Computed maximum atomic spin moment and maximum gap near the Fermi level for point defects in crystals that contain chlorine

Listed below are 11 point defects in crystals that contain chlorine together with their maximum atomic spin moment and maximum gap near the Fermi level, as calculated with PBE+D3(BJ) using GPAW.

| crystal | crystal structure | defect | max. spin moment of an atom (μB) | max. gap near the Fermi level (eV) |
|---|---|---|---|---|
| LiCl | Immm | Se-doped, +1.6% biaxial strain in the (110) plane, cell of 32 atoms | 0.33 | 4.8 |
| MgZnCl4 | C2/m | In-doped, +1.6% biaxial strain in the (100) plane, cell of 36 atoms | 0.28 | 2.7 |
| MgCl2 | CdI2 type | Ga-doped, cell of 27 atoms | 0.32 | 2.6 |
| ZrHfCl8 | P2 | S-doped, cell of 30 atoms | 0.42 | 2.4 |
| HfNCl | R-3m | F interstitial, cell of 25 atoms | 0.20 | 2.0 |
| MnCl2 | P4_2/nmc | Cu-doped, cell of 24 atoms | 4.14 | 1.8 |
| BiSCl | Pnma | Cl interstitial, cell of 25 atoms | 0.14 | 1.5 |
| CrAlCl2O2 | Pmm2 | 12.5% N | 2.61 | 1.2 |
| VBrCl | Cm | Se-doped, cell of 36 atoms | 2.41 | 1.0 |
| NbS2Cl2 | C2/m | Nb vacancy, cell of 29 atoms | 0.16 | 0.7 |
| SbI3Cl8 | P-1 | 8.33% Se | 0.16 | 0.4 |

The maximum gap near the Fermi level ranges from 0.4 eV for SbI3Cl8 with 8.33% Se to 4.8 eV for Se-doped LiCl. Here the maximum atomic spin moment varies without clear regard to the maximum gap near the Fermi level.